Crystals of space group R3m that contain tellurium: calculated elastic constant C44, minimum optical phonon frequency and lattice parameter a

We calculated the elastic constant C44, minimum optical phonon frequency and lattice parameter a of 9 crystals of space group R3m that contain tellurium with PBE+D3(BJ) in VASP 6.6.1. The results are collected in the table.

```
crystal    C44 (GPa)  min. optical phonon at Γ (cm⁻¹)  a (Å)
ReTeS            8.2                           104.64  3.237
Sc2TeSe2        16.4                            63.00  3.880
MoTeS           23.7                           161.18  3.324
BiAsTe2S        31.0                            43.11  4.073
BiPTe2S         32.1                            25.89  3.996
ScBiTe2S        32.8                            40.34  4.044
BiAsTe2Se       35.3                            47.13  4.125
Sb2Te2S         36.0                            52.01  4.144
BiSbTe3         36.9                            46.64  4.328
```

In this set, ReTeS has the lowest elastic constant C44, 8.2 GPa, and BiSbTe3 the highest, 36.9 GPa. In general, the elastic constant C44 is higher where the lattice parameter a is larger. Sc2TeSe2 does not follow this tendency: its lattice parameter a is larger than that of MoTeS (3.880 Å compared with 3.324 Å), yet its elastic constant C44 is lower (16.4 GPa compared with 23.7 GPa). Averaged over the 5 crystals that contain bismuth, the elastic constant C44 is 33.6 GPa, compared with 21.1 GPa for the rest.